# Density of states near the Fermi level, Fermi velocity and elastic constant C44 of crystals that contain aluminium

Each row is one of 15 crystals that contain aluminium, with its calculated density of states near the Fermi level, Fermi velocity and elastic constant C44. The method was r2SCAN, and the program was VASP.

| crystal | structure | DOS within 0.2 eV of the Fermi level (states/eV per atom) | mean Fermi velocity (×10⁵ m/s) | C44 (GPa) |
|---|---|---|---|---|
| HfAl | P4/mmm | 0.655 | 5.64 | 108.4 |
| BaAlSn | P-6m2 | 0.455 | 5.32 | 29.8 |
| Al2Co | antifluorite | 0.604 | 5.88 | 52.5 |
| Al2NiRu | Heusler | 0.389 | 4.41 | 128.6 |
| TiAlCuPt | F-43m | 0.357 | 2.72 | 97.6 |
| NbAlCuPt | F-43m | 0.547 | 4.21 | 69.1 |
| AlFe2W | Heusler | 0.693 | 1.98 | 144.4 |
| AlAu | R-3m | 0.324 | 11.18 | 54.3 |
| TaAl3 | I4/mmm | 0.134 | 3.38 | 117.1 |
| AlAs | NiAs type | 0.156 | 7.05 | 29.8 |
| V2Al | I4/mmm | 0.838 | 2.99 | 124.6 |
| ZrAlC2 | P4/mmm | 0.589 | 4.67 | 97.9 |
| MgAl | P4/mmm | 0.378 | 12.07 | 37.5 |
| AlFe3 | Cu3Au type | 0.387 | 3.65 | 137.9 |
| ZrAl3 | Cu3Au type | 0.423 | 7.56 | 82.5 |

Where the Fermi velocity is higher, the elastic constant C44 is mostly lower. Compare Al2NiRu with TiAlCuPt. The Fermi velocity is 4.41 ×10⁵ m/s for Al2NiRu and 2.72 ×10⁵ m/s for TiAlCuPt. The elastic constant C44 is 128.6 GPa and 97.6 GPa. So Al2NiRu has the higher Fermi velocity and yet the higher elastic constant C44.